Substitution energy, change in volume per atom and distance to the site's neighbours of point defects in crystals that contain nitrogen

For 16 point defects in crystals that contain nitrogen, the table reports the substitution energy, change in volume per atom and distance to the site's neighbours, computed at the MACE-MPA-0 level in MACE.

| crystal | crystal structure | defect | substitution energy (eV) | change in volume (%) | mean distance to neighbours (Å) |
|---|---|---|---|---|---|
| YSc2N3 | P-3m1 | O-doped, cell of 24 atoms | −3.39 | −0.69 | 2.375 |
| B2PN | Cm | O-doped, cell of 32 atoms | −2.34 | −0.87 | 1.897 |
| Al2GaInN4 | P3m1 | Mg-doped, cell of 32 atoms | −1.45 | −1.26 | 2.053 |
| ZrHf5N6 | P2/m | O-doped, cell of 24 atoms | −1.13 | 0.42 | 2.355 |
| AlB2N3 | I-4m2 | Si-doped, cell of 30 atoms | 0.58 | −0.78 | 1.745 |
| CrN | I4/mmm | S-doped, cell of 32 atoms | 0.93 | 1.03 | 2.284 |
| ZrHf3C2N2 | P4mm | P-doped, cell of 32 atoms | 1.12 | 2.20 | 2.438 |
| ZrHfN2 | Pm | C-doped, cell of 24 atoms | 1.22 | 0.25 | 2.269 |
| ZnSiN2 | I-42d | In-doped, cell of 32 atoms | 1.22 | 1.86 | 2.156 |
| Zr3HfN4 | Pm-3m | S-doped, cell of 64 atoms | 2.13 | 1.47 | 2.463 |
| Li4NF | I4_1/a | C-doped, cell of 48 atoms | 2.75 | 2.49 | 2.156 |
| BN | wurtzite | C-doped, −0.75% biaxial strain in the (0001) plane, cell of 36 atoms | 3.12 | 0.93 | 1.551 |
| Al2GaN3 | C222 | C-doped, cell of 24 atoms | 3.19 | 0.77 | 1.944 |
| Hf3N4 | I-43d | Mg-doped, cell of 56 atoms | 3.47 | −0.09 | 2.362 |
| ZrHfTiN3 | P3m1 | As-doped, cell of 24 atoms | 4.63 | 5.42 | 2.485 |
| Na3BN2 | P2_1/c | Hg-doped, cell of 24 atoms | 5.04 | 10.95 | 2.037 |

Within the table, the change in volume per atom is largest for Hg-doped Na3BN2, at 10.95 %, and smallest for Mg-doped Al2GaInN4, at −1.26 %. Crystals with a higher substitution energy tend to have a larger change in volume per atom as well, although the relation is not strict.

The tendency does not hold for Mg-doped Hf3N4 and P-doped ZrHf3C2N2. Although the substitution energy of Mg-doped Hf3N4 is higher (3.47 eV compared with 1.12 eV), its change in volume per atom, −0.09 %, is smaller than that of P-doped ZrHf3C2N2, 2.20 %. C-doped Al2GaN3 and In-doped ZnSiN2 also do not follow the tendency. The substitution energy of C-doped Al2GaN3 is 3.19 eV and that of In-doped ZnSiN2 is 1.22 eV, so C-doped Al2GaN3 has the higher substitution energy. Its change in volume per atom, however, is 0.77 %, which is smaller than the 1.86 % of In-doped ZnSiN2.

Each defect is neutral. The reference for its energy is the exchange of atoms with the pure elements.